Using SIESTA 5.4.2, we computed the band gaps of 13 crystals of space group Cm that contain nitrogen at the WC level. The results are listed in the table. Prior to these calculations, the crystal structures were relaxed with r2SCAN. The mean atomic mass is determined by the composition and is therefore not an outcome of the calculations.

| crystal | band gap (eV) | mean atomic mass (u) |
|---|---|---|
| Y2Sc3AlN6 | 0.2 | 35 |
| Ga3AlN4 | 2.5 | 37 |
| Al2Ga3InN6 | 1.7 | 38 |
| Y2AlGa3N6 | 1.7 | 42 |
| YGa3N4 | 1.3 | 44 |
| Ga3InN4 | 1.0 | 48 |
| Ga3SbN4 | 0.3 | 48 |
| Y2AlIn3N6 | 0.5 | 53 |
| Zr5HfCN5 | 0.0 | 60 |
| TaNb3N4 | 0.4 | 64 |
| W3Mo2N5 | 0.0 | 81 |
| ZrHf5CN5 | 0.0 | 89 |
| TaNbAsN | 0.0 | 91 |

A mean band gap of 1.4 eV is found for the 6 crystals that contain gallium, and one of 0.2 eV for all others. In general, the mean atomic mass decreases as the band gap increases, so that a larger band gap mostly goes with a lower mean atomic mass. For YGa3N4 and Y2Sc3AlN6 the trend is reversed: YGa3N4 has the larger band gap of the two (1.3 eV against 0.2 eV), while its mean atomic mass is higher (44 u against 35 u). As is usual for WC, the calculated band gaps are expected to be smaller than measured ones.